The table below lists the volume per atom, band gap, formation energy and density of 6 crystals of space group Imm2, all calculated with optB88-vdW in CP2K.

```
crystal     volume per atom (Å³)  band gap (eV)  formation energy (eV/atom)  density (g/cm³)
WMo3Te8                     27.2          0.780                     -0.1407             7.60
AlGa4As5                    24.0          0.263                     -0.3900             4.71
WMo3Se8                     21.5          0.921                     -0.6252             7.09
PtGe3Se2S2                  20.7          0.000                     -0.2457             6.37
WMo3S8                      18.5          0.915                     -1.0712             5.45
AlB3N4                      10.5          2.647                     -1.0427             2.28
```

Of all the entries, PtGe3Se2S2 shows the smallest band gap and AlB3N4 the largest, with values of 0.000 eV and 2.647 eV respectively. Crystals with a higher formation energy tend to have a smaller band gap, although the relation is not strict. Not every pair follows this rule. With -0.1407 eV/atom against -0.3900 eV/atom, WMo3Te8 has a higher formation energy than AlGa4As5, but its band gap is larger: 0.780 eV compared with 0.263 eV.